## Calculated values: densities of states near the Fermi level of crystals of two elements

The table below lists densities of states near the Fermi level for 14 crystals of two elements, calculated with AM05 in Elk. The input structures are PBE-relaxed. Unlike the other columns, mean atomic mass follows from the formula and was not calculated.

| crystal | structure | DOS within 0.2 eV of the Fermi level (states/eV per atom) | mean atomic mass (u) |
|---|---|---|---|
| NiSb | zinc blende | 0.85 | 90.23 |
| TiTe | NiAs type | 0.76 | 87.73 |
| WPb2 | P6_222 | 0.70 | 199.41 |
| NiSb | rock salt | 0.66 | 90.23 |
| GaAs | rock salt | 0.58 | 72.32 |
| CrW4 | R-3m | 0.55 | 157.47 |
| Cu3Pt | Cu3Au type | 0.45 | 96.43 |
| AlPt | CsCl type | 0.34 | 111.03 |
| CuSn | NiAs type | 0.33 | 91.13 |
| CdAu3 | Cu3Au type | 0.32 | 175.83 |
| NbP | WC type | 0.26 | 61.94 |
| TaGa3 | I4/mmm | 0.22 | 97.53 |
| GePb | zinc blende | 0.19 | 139.91 |
| TiB2 | P6/mmm | 0.13 | 23.16 |

Density of states near the Fermi level ranges from 0.13 states/eV per atom for TiB2 to 0.85 states/eV per atom for NiSb (zinc blende). In this set, density of states near the Fermi level does not follow mean atomic mass in any clear way. The mean atomic mass of NiSb (rock salt) (90.23 u) is close to that of CuSn (91.13 u). Their density of states near the Fermi level values, 0.66 states/eV per atom and 0.33 states/eV per atom, are not.